The table below lists the formation energy and maximum atomic spin moment of 17 crystals of three elements, calculated with PBE+U in VASP 6.6.1. The mean atomic mass requires no calculation, since it is determined by the formula alone.

```
crystal    structure  mean atomic mass (u)  formation energy (eV/atom)  max. spin moment of an atom (μB)
GdHgPt          Pnma                184.31                      -0.800                              6.93
Eu2Al3Au6       R-3c                142.43                      -0.664                              6.73
Eu3Ag3Sb4      I-43d                126.65                      -0.542                              6.73
Eu5Zn5In       P-6m2                109.23                      -0.274                              6.78
Cs6Mn2O5    P4_2/mnm                 75.95                      -1.468                              4.43
Gd4Ni13B4       Cmmm                 68.35                      -0.349                              6.91
EuAl4Cu         Cmcm                 53.91                      -0.271                              6.69
MnTlF5          Pnma                 50.62                      -2.479                              4.63
Ba3Cr4O9         R-3                 47.75                      -2.548                              2.91
CrCu8O6       P6_3cm                 43.76                      -0.687                              3.43
V3In2O8         P4bm                 39.27                      -2.086                              1.03
Rb3Fe2F9    P6_3/mmc                 38.51                      -2.886                              4.39
Nb2Mn3O8        C2/c                 36.82                      -2.591                              4.57
NaNi2O3         C2/m                 31.40                      -1.285                              1.72
Na4MnF7        I-4m2                 23.32                      -2.865                              3.83
VAl2F9          Cmcm                 22.99                      -3.654                              1.88
VAl3O6            Pc                 22.79                      -3.175                              1.90
```

A crystal with a larger maximum atomic spin moment usually also has a higher mean atomic mass, with some exceptions. The trend does not hold for Nb2Mn3O8 and Ba3Cr4O9. Although the maximum atomic spin moment of Nb2Mn3O8 is larger, at 4.57 μB compared with 2.91 μB, its mean atomic mass is lower: 36.82 u against 47.75 u. With a maximum atomic spin moment of 6.73 μB for Eu3Ag3Sb4 and 6.69 μB for EuAl4Cu, the two crystals are almost equal in this respect. Their mean atomic mass, however, is 126.65 u and 53.91 u.